### Outward shift of the neighbours and maximum shift of a host atom for a set of magnesium vacancies

Below are outward shift of the neighbours and maximum shift of a host atom of 17 magnesium vacancies. They come from PET-OMat-S+D3(BJ) calculations run in UPET.

| crystal | crystal structure | defect | mean outward shift of neighbours (Å) | max. shift of a host atom (Å) |
|---|---|---|---|---|
| MgHgI4 | P2_1/m | Mg vacancy, cell of 23 atoms | −0.267 | 1.683 |
| MgZn2CdO4 | Pm | Mg vacancy, cell of 31 atoms | 0.419 | 0.968 |
| MgHgTe2 | R3m | Mg vacancy, cell of 27 atoms | −0.328 | 0.454 |
| MgCd2Te2Se | P3m1 | Mg vacancy, cell of 23 atoms | −0.119 | 0.406 |
| Mg2Cd3Te3Se2 | Cm | Mg vacancy (next to 3 Se and 1 Te), cell of 29 atoms | −0.203 | 0.397 |
| Mg2HfGeO6 | R3 | Mg vacancy (site 2 of 2), cell of 39 atoms | 0.113 | 0.317 |
| Mg3Zn2CdO6 | P3m1 | Mg vacancy (site 1 of 3), cell of 35 atoms | 0.192 | 0.286 |
| Li2MgPb | P6_3/mmc | Mg vacancy, cell of 23 atoms | −0.152 | 0.248 |
| Na2MgC2O6 | R-3 | Mg vacancy, cell of 43 atoms | 0.207 | 0.227 |
| Mg2GeSnO6 | R3 | Mg vacancy (site 1 of 2), cell of 39 atoms | 0.099 | 0.216 |
| MgZnSe2 | P6_3mc | Mg vacancy, cell of 31 atoms | −0.124 | 0.209 |
| Mg2SiSnN4 | I-4 | Mg vacancy (site 2 of 2), cell of 31 atoms | 0.196 | 0.198 |
| MgZn2O3 | P6_3mc | Mg vacancy, cell of 47 atoms | 0.178 | 0.190 |
| Mg3ZnO4 | C2/m | Mg vacancy (site 1 of 2), cell of 31 atoms | 0.140 | 0.180 |
| MgZn2S3 | P3m1 | Mg vacancy (site 1 of 2), cell of 35 atoms | −0.134 | 0.138 |
| MgO | rock salt | Mg vacancy, cell of 53 atoms | 0.115 | 0.115 |
| Mg4SiGeO8 | P3m1 | Mg vacancy (site 2 of 2), cell of 27 atoms | 0.064 | 0.069 |

Of all entries, the Mg vacancy in MgHgI4 has the largest maximum shift of a host atom (1.683 Å). The Mg vacancy in Mg4SiGeO8 has the smallest (0.069 Å). The maximum shift of a host atom and the outward shift of the neighbours show no clear relation in this table.